The formation energies of 8 crystals that contain cadmium were calculated with PBEsol in VASP and are listed below. The mean atomic mass is not a calculated result. It follows from the formula.

| crystal | structure | formation energy (eV/atom) | mean atomic mass (u) |
|---|---|---|---|
| Tl2CdGeTe4 | I-42m | -0.2240 | 138.03 |
| Zn2CdHg3Te6 | P1 | -0.2619 | 134.21 |
| Cd2AsCl | R3m | -0.3229 | 83.80 |
| Cd2BrCl3 | P-6m2 | -0.8941 | 68.51 |
| CdCuW2O8 | P2 | -1.7401 | 55.97 |
| CdCu2SnO4 | I4mm | -0.7820 | 52.78 |
| CdCoO2 | P4/mmm | -0.6230 | 50.84 |
| Ga2CdSiO6 | P-6m2 | -1.5732 | 37.59 |

Mean atomic mass and formation energy mostly rise together: a higher mean atomic mass usually means a higher formation energy. Counterexample: Cd2BrCl3 and CdCoO2. Mean atomic mass: 68.51 u and 50.84 u. Formation energy: -0.8941 eV/atom and -0.6230 eV/atom. So Cd2BrCl3 has the higher mean atomic mass and yet the lower formation energy.

These calculations do not show whether all of these crystals can be made. Some of them exist only on paper.